## A computational survey of band gap and electron affinity in single layers

This table lists 16 single layers together with their band gap and electron affinity, each computed with LDA as implemented in GPAW 26.7.0. The crystal structures had previously been relaxed with PBE.

```
crystal      band gap (eV)  electron affinity (eV)
MoO3                   1.7                    6.92
Nb2WMoS8               0.0                    6.12
SiGeSn2S8              0.6                    6.01
MnPtS4                 0.4                    5.95
Bi2Sb2Se3S3            0.5                    5.55
BiAsS3                 0.9                    5.49
BaCaBi2S4F2            0.8                    4.82
CrI3                   1.1                    4.81
NbReS4                 1.2                    4.77
Sb2S3                  1.1                    4.46
CaCdCl4                3.8                    4.46
BiSbBr6                2.5                    4.36
MgCdCl4                4.0                    4.24
BiSbI2Br4              2.4                    4.21
ZnCdCl4                3.9                    4.21
BiSbI6                 2.3                    4.06
```

The electron affinity is largest for MoO3, at 6.92 eV, and smallest for BiSbI6, at 4.06 eV. The electron affinity and the band gap broadly move in opposite directions: where the former is larger, the latter is usually smaller. MoO3 and BaCaBi2S4F2 run counter to this tendency. The electron affinity of MoO3 (6.92 eV) exceeds that of BaCaBi2S4F2 (4.82 eV), whereas the band gap of MoO3 (1.7 eV) is larger than that of BaCaBi2S4F2 (0.8 eV). Another deviation concerns CaCdCl4 and BiSbI6. Although the electron affinity of CaCdCl4 is larger (4.46 eV versus 4.06 eV), its band gap is larger (3.8 eV versus 2.3 eV). The 3 crystals that contain cadmium have a mean electron affinity of 4.30 eV, compared with 5.19 eV for the remainder.